# Point defects in crystals that contain indium: density of states near the Fermi level and change in volume per atom

The table below lists the density of states near the Fermi level and change in volume per atom of 9 point defects in crystals that contain indium, all calculated with HISS in the unnamed code.

| crystal | crystal structure | defect | DOS within 0.4 eV of the Fermi level (states/eV per atom) | change in volume (%) |
|---|---|---|---|---|
| Sc6In2O | Fm-3m | Cd-doped, cell of 36 atoms | 0.84 | -0.052 |
| In2Pt | antifluorite | Cd-doped, cell of 24 atoms | 0.34 | 0.019 |
| InSb | Cmcm | 16.7% Ga | 0.30 | -2.133 |
| ScInTe2 | R3m | Bi-doped, cell of 28 atoms | 0.10 | -0.475 |
| In7Pd3 | Im-3m | Ni-doped, cell of 40 atoms | 0.18 | -0.863 |
| InTe | rock salt | Sn-doped, cell of 32 atoms | 0.38 | 0.489 |
| InAs | rock salt | P-doped, cell of 32 atoms | 0.44 | -0.644 |
| Zr3InN2 | P6_3/mmc | B-doped, cell of 36 atoms | 0.36 | 1.393 |
| Nb3In | Pm-3n | Ga-doped, cell of 32 atoms | 0.97 | -1.005 |

In this table there is no clear relationship between the change in volume per atom and the density of states near the Fermi level.